The table lists 14 films that contain germanium together with their electron affinity, ionisation energy and band gap. All values were calculated with HSE06@PBE in GPAW. The crystal structures were relaxed beforehand with r2SCAN.

```json
[
  {"crystal": "GeSnTe2(010)", "crystal structure": "Cm", "film": "6.4 Å", "electron affinity (eV)": 4.046, "ionisation energy (eV)": 4.93, "band gap (eV)": 0.9},
  {"crystal": "Ge2TeSe(010)", "crystal structure": "Cm", "film": "12.1 Å", "electron affinity (eV)": 3.980, "ionisation energy (eV)": 5.07, "band gap (eV)": 1.1},
  {"crystal": "Mg2Ge(111)", "crystal structure": "antifluorite", "film": "7.4 Å", "electron affinity (eV)": 2.446, "ionisation energy (eV)": 3.61, "band gap (eV)": 1.2},
  {"crystal": "SiGe(110)", "crystal structure": "zinc blende", "film": "15.7 Å, H-capped", "electron affinity (eV)": 3.287, "ionisation energy (eV)": 4.72, "band gap (eV)": 1.4},
  {"crystal": "Ge2SiN4(010)", "crystal structure": "P2_1/m", "film": "4.5 Å", "electron affinity (eV)": 5.094, "ionisation energy (eV)": 6.82, "band gap (eV)": 1.7},
  {"crystal": "Si3Ge(010)", "crystal structure": "Pmc2_1", "film": "6.7 Å, H-capped", "electron affinity (eV)": 3.218, "ionisation energy (eV)": 4.96, "band gap (eV)": 1.7},
  {"crystal": "CdGeP2(110)", "crystal structure": "I-42d", "film": "4.0 Å", "electron affinity (eV)": 4.155, "ionisation energy (eV)": 6.03, "band gap (eV)": 1.9},
  {"crystal": "SiGe4(100)", "crystal structure": "C2/m", "film": "5.7 Å, H-capped", "electron affinity (eV)": 2.920, "ionisation energy (eV)": 5.39, "band gap (eV)": 2.5},
  {"crystal": "Al2Ga2GeO8(001)", "crystal structure": "C2/m", "film": "22.9 Å", "electron affinity (eV)": 4.664, "ionisation energy (eV)": 8.03, "band gap (eV)": 3.4},
  {"crystal": "Al4GeO8(001)", "crystal structure": "C2/m", "film": "22.8 Å", "electron affinity (eV)": 3.898, "ionisation energy (eV)": 7.89, "band gap (eV)": 4.0},
  {"crystal": "GeSnO4(100)", "crystal structure": "I-4m2", "film": "3.9 Å", "electron affinity (eV)": 4.965, "ionisation energy (eV)": 9.01, "band gap (eV)": 4.0},
  {"crystal": "GeO2(001)", "crystal structure": "P4_12_12", "film": "18.0 Å", "electron affinity (eV)": 5.286, "ionisation energy (eV)": 9.39, "band gap (eV)": 4.1},
  {"crystal": "SiGeO4(001)", "crystal structure": "P2_1", "film": "7.0 Å", "electron affinity (eV)": 4.537, "ionisation energy (eV)": 9.42, "band gap (eV)": 4.9},
  {"crystal": "Al2Ge2O7(001)", "crystal structure": "C2/c", "film": "9.1 Å", "electron affinity (eV)": 3.855, "ionisation energy (eV)": 9.25, "band gap (eV)": 5.4}
]
```

Look at the column for the band gap. Its largest entry, 5.4 eV, is that of Al2Ge2O7(001). Its smallest entry, 0.9 eV, is that of GeSnTe2(010). There is a general trend between the band gap and the ionisation energy. It is not strict, but a larger band gap mostly means a higher ionisation energy.

An example against the trend is Mg2Ge(111) compared with GeSnTe2(010). With 1.2 eV against 0.9 eV, Mg2Ge(111) has the larger band gap. Its ionisation energy, however, is lower: 3.61 eV against 4.93 eV. We find the same kind of exception for SiGe(110) and Ge2TeSe(010). Here SiGe(110) has the larger band gap, 1.4 eV compared with 1.1 eV. Its ionisation energy should then follow the tendency. Instead, the ionisation energy of SiGe(110) is lower, at 4.72 eV compared with 5.07 eV for Ge2TeSe(010). We now average the band gap over two groups. For the 6 crystals that contain oxygen, the mean is 4.3 eV. For all others it is 1.6 eV.